### Net spin moment per atom, mean nearest-neighbour distance and formation energy, crystals of three elements

20 crystals of three elements. Columns: net spin moment per atom, mean nearest-neighbour distance and formation energy. Values calculated with PBEsol, run in the unnamed plane-wave code.

| crystal | structure | net moment per atom (μB) | mean nearest-neighbour distance (Å) | formation energy (eV/atom) |
|---|---|---|---|---|
| CoNi3Ag4 | R3m | 0.4 | 2.6032 | 0.29 |
| Co2CuW | P3m1 | 0.6 | 2.4824 | 0.28 |
| LiMnBi2 | P4/nmm | 0.8 | 2.9246 | 0.08 |
| V3Fe3Co2 | P-4m2 | 1.0 | 2.4324 | -0.10 |
| Mn3Ni8Pt | C2/m | 1.2 | 2.4815 | -0.12 |
| KPrH2 | P-3m1 | 0.6 | 2.5409 | -0.17 |
| MnNi2Ge | Heusler | 1.0 | 2.4752 | -0.23 |
| Ga3Co2Ir | P4/mmm | 0.1 | 2.4929 | -0.35 |
| CeCuSn | P6_3/mmc | 0.3 | 2.8114 | -0.44 |
| Al3Co8Si5 | P1 | 0.2 | 2.2948 | -0.65 |
| CsErSe4 | P4/nbm | 0.5 | 2.6992 | -1.15 |
| Zn3CuO4 | Cm | 0.1 | 1.9512 | -1.17 |
| FeSO4 | Cmcm | 0.7 | 1.5756 | -1.28 |
| Cr2FeO4 | spinel | 0.3 | 1.9565 | -1.70 |
| MnCoF6 | R-3 | 0.8 | 1.8454 | -2.11 |
| Na2CuF4 | P2_1/c | 0.1 | 2.0122 | -2.22 |
| Mg3MnO4 | C2/m | 0.0 | 2.1089 | -2.37 |
| TaVO4 | Pmn2_1 | 0.3 | 1.9137 | -2.63 |
| TiVO4 | Pc | 0.2 | 1.8466 | -2.75 |
| HfVF6 | Fm-3m | 0.4 | 2.0063 | -3.26 |

- Of all entries, LiMnBi2 has the largest mean nearest-neighbour distance and FeSO4 the smallest (2.9246 Å and 1.5756 Å).
- In most rows a higher formation energy goes with a larger mean nearest-neighbour distance.
- Exception: V3Fe3Co2 has the higher formation energy (-0.10 eV/atom vs -1.15 eV/atom for CsErSe4), but its mean nearest-neighbour distance is smaller (2.4324 Å vs 2.6992 Å).
- FeSO4 and HfVF6 also go against the trend: FeSO4 has the higher formation energy (-1.28 eV/atom vs. -3.26 eV/atom), but its mean nearest-neighbour distance is smaller (1.5756 Å vs. 2.0063 Å).
- CsErSe4 and Zn3CuO4 match closely in formation energy (-1.15 eV/atom vs -1.17 eV/atom) while differing in mean nearest-neighbour distance (2.6992 Å vs 1.9512 Å).